# Band gaps of crystals of space group Pmma

These 6 crystals of space group Pmma are listed with their band gaps, which we calculated with LDA in Quantum ESPRESSO. Structure relaxation was done first, with rev-vdW-DF2, and the values here build on those structures. Mean atomic mass is read off the composition, so it is not a result of the runs.

```
crystal  mean atomic mass (u)  band gap (eV)
AlBN2                   16.45            2.3
WMoTe4                 131.70            0.7
WBr2O2                  75.13            0.5
AlPN2                   21.49            0.0
AlBAs2                  46.91            0.0
AlBP2                   24.93            0.0
```

Plot mean atomic mass against band gap for this set and you get a scatter without an obvious trend. Calculated with LDA, band gaps are usually smaller than what is measured.